# Crystals that contain oxygen: effective hole mass, entropy at 298 K, minimum direct gap and refractive index

The table below lists the effective hole mass, entropy at 298 K, minimum direct gap and refractive index of 8 crystals that contain oxygen. All values were calculated with PBEsol in Quantum ESPRESSO 7.5.

| crystal | hole mass (mₑ) | entropy at 298 K (J/(K·mol of atoms)) | minimum direct gap (eV) | long-wavelength refractive index |
|---|---|---|---|---|
| BeO (wurtzite) | 1.031 | 7.1 | 7.5 | 1.76 |
| MgO (wurtzite) | 0.972 | 15.3 | 3.4 | 1.75 |
| La2SO2 (P-3m1) | 1.556 | 26.3 | 3.2 | 2.32 |
| BaO (rock salt) | 0.965 | 36.0 | 1.9 | 2.08 |
| CaO (rock salt) | 0.822 | 20.1 | 3.9 | 1.96 |
| Y2O3 (P-3m1) | 0.867 | 21.1 | 4.6 | 2.12 |
| CaSb2O6 (P-31m) | 3.255 | 18.6 | 3.1 | 1.92 |
| SiO2 (P4_12_12) | 1.828 | 15.6 | 5.6 | 1.51 |

Crystals with a higher refractive index mostly have a higher entropy at 298 K as well, although this is a tendency and not a strict rule. An exception is BeO: its refractive index is higher than that of SiO2 (1.76 against 1.51), yet its entropy at 298 K is lower (7.1 J/(K·mol of atoms) against 15.6 J/(K·mol of atoms)). The entropy at 298 K ranges from 7.1 J/(K·mol of atoms) for BeO up to 36.0 J/(K·mol of atoms) for BaO.